Table: band gaps of crystals of space group P4/mmm

This table holds the calculated band gaps of 6 crystals of space group P4/mmm. The calculations were done in SIESTA at the WC level. Before these calculations, all structures were relaxed with PBE. Keep in mind that the mean atomic mass comes from the chemical formula, not from the calculations.

```
crystal	band gap (eV)	mean atomic mass (u)
Mn6AlGaC2	0.000	45
Al4CuRh	0.000	46
Ba4Ti5PbO15	1.704	49
CrGa2Fe	0.000	62
Ba2ZrHfO6	3.112	64
BaSrHf2O6	3.492	68
```

On the whole, a larger band gap tends to come with a higher mean atomic mass. An exception: Ba4Ti5PbO15 has a band gap of 1.704 eV and CrGa2Fe one of 0.000 eV, so the band gap of Ba4Ti5PbO15 is larger. Even so, the mean atomic mass of Ba4Ti5PbO15 (49 u) is lower than that of CrGa2Fe (62 u). The mean band gap is 2.769 eV for the 3 crystals that contain oxygen and 0.000 eV for all others.